## A table of maximum atomic spin moment and density of states near the Fermi level for point defects in crystals that contain cobalt

Here we look at 9 point defects in crystals that contain cobalt. Their maximum atomic spin moment and density of states near the Fermi level were calculated with PBEsol, using GPAW, and are given in the table.

```
crystal	crystal structure	defect	max. spin moment of an atom (μB)	DOS within 0.4 eV of the Fermi level (states/eV per atom)
AlFe3Co2	P4/mmm	C interstitial, cell of 25 atoms	2.60	0.883
CrCoS2Br2	–	Co vacancy, sheet, cell of 35 atoms	2.59	0.392
Fe7Co	Im-3m	Pd-doped, cell of 32 atoms	2.36	0.918
CoCuPt	P3m1	25% Ag	1.77	0.948
Co	fcc	C-doped, cell of 27 atoms	1.73	1.101
Co2B	I4/mcm	25% Pd	0.96	1.051
ScCo2Sn	Heusler	Ta-doped, cell of 32 atoms	0.75	0.509
Co3Ni3Sb2	P4mm	8.33% Cu	0.68	0.864
Ga3Co2Ir	P4/mmm	Ga vacancy (next to 8 Co and 6 Ga), cell of 23 atoms	0.00	0.464
```

Comparing the maximum atomic spin moment with the density of states near the Fermi level does not show a clear pattern for these crystals. Looking at the density of states near the Fermi level, the two ends are C-doped Co (1.101 states/eV per atom) and the Co vacancy in CrCoS2Br2 (0.392 states/eV per atom). The C interstitial in AlFe3Co2 and the Co vacancy in CrCoS2Br2 have nearly the same maximum atomic spin moment (2.60 μB and 2.59 μB), but their densities of states near the Fermi level are clearly different (0.883 states/eV per atom and 0.392 states/eV per atom).